Listing of formation energy and lattice parameter b for crystals of space group Pmmm that contain lead

The table lists formation energy and lattice parameter b for 8 crystals of space group Pmmm that contain lead, calculated with PET-MAD-S 1.6 in UPET 0.3.1.

```
crystal      formation energy (eV/atom)   b (Å)
ZrPb3F10                        -3.0531  6.7392
TiPb3F10                        -2.8560  6.7596
SnPb3F10                        -2.5553  6.7574
CsPbIF2                         -2.2544  4.5171
CsPbIBr2                        -1.4717  5.9086
La2In3Sn2Pb                     -0.6100  4.8020
Ca2Sn5Pb                        -0.3595  4.7693
Na2In3Sn2Pb                     -0.1414  4.7935
```

At the top in lattice parameter b stands TiPb3F10 with 6.7596 Å, at the bottom CsPbIF2 with 4.5171 Å. Sorting by lattice parameter b roughly reverses the order by formation energy: the larger the lattice parameter b, the lower the formation energy, on the whole. Exceptions exist, among them La2In3Sn2Pb and CsPbIF2. The lattice parameter b of La2In3Sn2Pb is larger (4.8020 Å versus 4.5171 Å), while its formation energy is higher (-0.6100 eV/atom versus -2.2544 eV/atom). The 4 crystals that contain fluorine have a mean lattice parameter b of 6.1933 Å, the rest 5.0683 Å.